Results for crystals of three elements: minimum optical phonon frequencies

The following values are calculated, not measured: minimum optical phonon frequencies for 18 crystals of three elements, obtained with vdW-DF in SIESTA. Note that the mean atomic mass column comes from the chemical formula, not from the calculations.

| crystal | structure | mean atomic mass (u) | min. optical phonon at Γ (cm⁻¹) |
|---|---|---|---|
| B2PN | P-6m2 | 16.7 | -254.4 |
| Al2PN | P3m1 | 24.7 | 152.7 |
| ZnSiN2 | R3m | 30.4 | 160.6 |
| GaAlN2 | P-4m2 | 31.2 | 248.6 |
| SrTiO3 | I4/mcm | 36.7 | -162.7 |
| SrTiO3 | cubic perovskite | 36.7 | -172.3 |
| ZrSiS | P4/nmm | 50.5 | 119.0 |
| MgTaO3 | cubic perovskite | 50.7 | -162.3 |
| GaInN2 | P3m1 | 53.1 | 96.7 |
| TaZnO3 | cubic perovskite | 58.9 | -98.4 |
| Zr3HfS8 | P-4m2 | 59.1 | -79.8 |
| HfSnO4 | Cmmm | 60.2 | 111.6 |
| HfNbC2 | P4/mmm | 73.9 | 178.4 |
| Ba3WS6 | Fm-3m | 78.8 | -103.5 |
| LiLaAg | P-6m2 | 84.6 | 89.8 |
| HfTaC2 | P-4m2 | 95.9 | 125.8 |
| LaNiAg | P-6m2 | 101.8 | 57.6 |
| LaZnAg | P-6m2 | 104.1 | 99.5 |

Within this table, knowing the minimum optical phonon frequency of a crystal tells one little about its mean atomic mass.

The negative frequencies in this table are imaginary frequencies written in the usual way, and they show that the structure is unstable in this particular form.